Each of the 7 crystals of space group Pm in this table has its mean nearest-neighbour distance, band gap and density given, calculated with vdW-DF-C09 in SIESTA.

```
crystal	mean nearest-neighbour distance (Å)	band gap (eV)	density (g/cm³)
TaNb2VO10	1.833	1.35	5.103
TaNb2SbO10	1.906	0.76	5.470
TaSbO5	1.939	0.59	6.447
ScNbP2Br2	2.517	0.59	4.373
ScNbP2I2	2.591	0.53	4.666
FeMoBiP	2.432	0.00	9.774
ScNbP2Cl2	2.497	0.00	4.104
```

The mean nearest-neighbour distance of ScNbP2Br2 is 2.517 Å, that of ScNbP2Cl2 2.497 Å, close to each other. Yet the band gap is 0.59 eV for ScNbP2Br2 and 0.00 eV for ScNbP2Cl2. Crystals with a larger mean nearest-neighbour distance mostly have a smaller band gap. Compare ScNbP2Br2 and FeMoBiP. The mean nearest-neighbour distance of ScNbP2Br2 is larger, 2.517 Å against 2.432 Å, but its band gap is larger: 0.59 eV against 0.00 eV. Averaged over the 3 crystals that contain oxygen, the band gap is 0.90 eV. Over the remaining ones it is 0.28 eV.